Listed here are 14 crystals that contain lead together with their density and volume per atom, which were computed with r2SCAN using VASP. The mean atomic mass needs no calculation of the crystal and is obtained from the formula alone.

```
crystal             structure  mean atomic mass (u)  density (g/cm³)  volume per atom (Å³)
Mg5PbTe2Se4                Cm                  75.0             4.16                29.929
Na4Li8HgPb3             Pm-3m                  60.6             4.77                21.077
Si3Pb                    C2/m                  72.9             5.01                24.167
Si3Ge5SnPb                 Cm                  77.3             5.27                24.369
CsPbF3       cubic perovskite                  79.4             5.96                22.139
YPbPS                  P4/mmm                  89.8             6.08                24.527
MgPb3Se4                Pm-3m                 120.2             7.21                27.703
SnPb2Te2S               P-3m1                 136.7             7.33                30.954
SnPb2Te2Se               Imm2                 144.5             7.40                32.453
Pb3TeSe2                 C2/c                 151.2             8.03                31.270
PbTiO3                    R3m                  60.6             8.04                12.522
In2Pb2O5                 Ima2                  80.4             8.21                16.274
Hg2Pb3Te5                C2/m                 166.1             8.56                32.227
Hg2Pb3Se5                C2/m                 141.8             8.67                27.144
```

The volume per atom is largest for SnPb2Te2Se, at 32.453 Å³, and smallest for PbTiO3, at 12.522 Å³. In general, a larger volume per atom goes along with a higher mean atomic mass in this set. The tendency does not hold for every pair. Mg5PbTe2Se4 has the larger volume per atom (29.929 Å³ against 24.527 Å³ for YPbPS), yet its mean atomic mass of 75.0 u is lower than that of YPbPS, at 89.8 u. The 5 crystals that contain tellurium have a mean volume per atom of 31.367 Å³, while the remaining ones average 22.214 Å³.